# Data on crystals of two elements: effective electron mass and band gap

The table below gives the effective electron mass and band gap of 7 crystals of two elements, calculated with PBEsol in CP2K. The geometries were taken from an earlier relaxation with r2SCAN. The mean atomic mass requires no calculation, being determined by the formula.

| crystal | electron mass (mₑ) | band gap (eV) | mean atomic mass (u) |
|---|---|---|---|
| In2O3 (C2/m) | 0.1 | 0.755 | 56 |
| Ga2O3 (P-3m1) | 0.3 | 2.221 | 37 |
| Ga2O3 (Pbcn) | 0.2 | 2.294 | 37 |
| Ta2O5 (Pbam) | 0.7 | 2.988 | 63 |
| Y2O3 (P-3m1) | 0.8 | 4.085 | 45 |
| Y2O3 (Pbcn) | 1.1 | 4.228 | 45 |
| Al2O3 (Pbcn) | 0.4 | 5.534 | 20 |

The values of effective electron mass span the interval between In2O3, with 0.1 mₑ, and Y2O3 (Pbcn), with 1.1 mₑ. Crystals with a larger band gap tend to have a larger effective electron mass as well. Compare Al2O3 with Y2O3 (P-3m1): the band gap is 5.534 eV for Al2O3 and 4.085 eV for Y2O3 (P-3m1), so larger for Al2O3, whereas the effective electron mass of Al2O3, 0.4 mₑ, is smaller than that of Y2O3 (P-3m1), 0.8 mₑ.